Results for crystals with the cubic perovskite structure: volume per atom and density

This table holds calculated volume per atom and density for 9 crystals with the cubic perovskite structure. The calculations used PBE and were run in VASP 6.6.1. The mean atomic mass needs no calculation. It is fixed by the formula.

| crystal | volume per atom (Å³) | mean atomic mass (u) | density (g/cm³) |
|---|---|---|---|
| BeSnI3 | 44.4 | 101.68 | 3.8 |
| NaSrBr3 | 42.5 | 70.06 | 2.7 |
| HfBiBr3 | 29.9 | 125.44 | 7.0 |
| RbVS3 | 21.1 | 46.52 | 3.7 |
| TlRuS3 | 21.0 | 80.33 | 6.4 |
| PdRuS3 | 19.3 | 60.73 | 5.2 |
| HfWF3 | 15.3 | 83.86 | 9.1 |
| CrSbC3 | 11.9 | 41.96 | 5.8 |
| NaBeF3 | 9.0 | 17.80 | 3.3 |

Of all crystals listed, BeSnI3 has the largest volume per atom (44.4 Å³) and NaBeF3 the smallest (9.0 Å³). Crystals with a higher mean atomic mass mostly have a larger volume per atom as well. The tendency does not hold for HfWF3 and RbVS3. Here HfWF3 has the higher mean atomic mass, 83.86 u against 46.52 u, but a smaller volume per atom, 15.3 Å³ against 21.1 Å³.